Here we look at 16 crystals that contain lanthanum. For each one, the table gives the elastic constant C44, maximum zone-centre phonon frequency without LO shift, elastic constant C33 and elastic constant C11, calculated with CHGNet 0.3.0 using the chgnet package.

```
crystal     structure  C44 (GPa)  max. phonon at Γ, no LO shift (cm⁻¹)  C33 (GPa)  C11 (GPa)
K2La2V3O10     I4/mmm       17.9                                 811.5       81.0     139.72
La2TiBiO6          R3       17.7                                 448.5       81.8     127.65
LaScRuBiO6         R3       34.4                                 572.1       99.7     188.65
LaFe2BiO6          R3       40.9                                 534.4      105.2     175.59
La2FeBiO6         R-3        2.1                                 485.3      131.9     172.10
La2O3           P-3m1       35.0                                 411.0      133.8     168.76
La2CoO4        I4/mmm       22.6                                 408.2      154.3     166.54
La2CdNiO6         R-3       22.3                                 652.9      185.0     200.21
La2YAlO6          R-3        8.6                                 663.6      206.2     224.94
LaScAlBiO6         R3       56.0                                 655.8      210.2     220.59
LaPrV2O6       P4/mmm       39.9                                 532.6      214.1     202.40
KLaSn2O6       P4/mmm       57.6                                 653.7      248.5     249.12
La2TiNiO6      P4/mmm       28.6                                 635.6      261.9     296.08
La2TiFeO6      P4/mmm       49.4                                 685.0      268.5     240.03
La3Al2FeO9     P4/mmm       89.9                                 665.6      277.6     288.43
La2ScFeO6      P4/mmm       54.0                                 801.7      287.9     256.03
```

Of all the crystals in the table, La2TiNiO6 has the highest elastic constant C11, at 296.08 GPa, and La2TiBiO6 has the lowest elastic constant C11, at 127.65 GPa. The elastic constant C11 and the elastic constant C33 tend to go together here. In most cases, a crystal whose elastic constant C11 is higher also has an elastic constant C33 that is higher, although there can be exceptions.

One exception is given by LaScRuBiO6 and La2CoO4, with values of elastic constant C11 of 188.65 GPa and 166.54 GPa and values of elastic constant C33 of 99.7 GPa and 154.3 GPa. Here the crystal with the higher elastic constant C11, LaScRuBiO6, has the lower elastic constant C33. We can split the table into two groups. The 3 crystals that contain aluminium have an average elastic constant C11 of 244.65 GPa, and the other crystals average 198.68 GPa.

One point to remember is that some of these crystals exist only on paper. Calculations of this kind do not show whether they can all be made.